### Calculated lattice parameter b, band gap and lattice parameter a for crystals of space group I2_12_12_1 that contain oxygen

PBEsol calculations in Quantum ESPRESSO 7.5 supplied the lattice parameter b, band gap and lattice parameter a of the 6 crystals of space group I2_12_12_1 that contain oxygen in the following table.

```
crystal	b (Å)	band gap (eV)	a (Å)
MgZnSiO4	6.81	3.4	6.51
LaHfNO2	5.84	2.4	5.83
LaZrNO2	5.85	2.2	5.85
ZnCdSiO4	7.03	2.1	6.70
LaTiNO2	5.60	1.3	5.58
LaGeNO2	5.51	0.2	5.47
```

Without exception, a crystal that ranks higher in lattice parameter a also ranks higher in lattice parameter b. The lattice parameter a ranges from 5.47 Å for LaGeNO2 to 6.70 Å for ZnCdSiO4. Moving down the group, the lattice parameter a rises at some steps and falls at others (LaTiNO2 5.58 Å, LaZrNO2 5.85 Å, LaHfNO2 5.83 Å).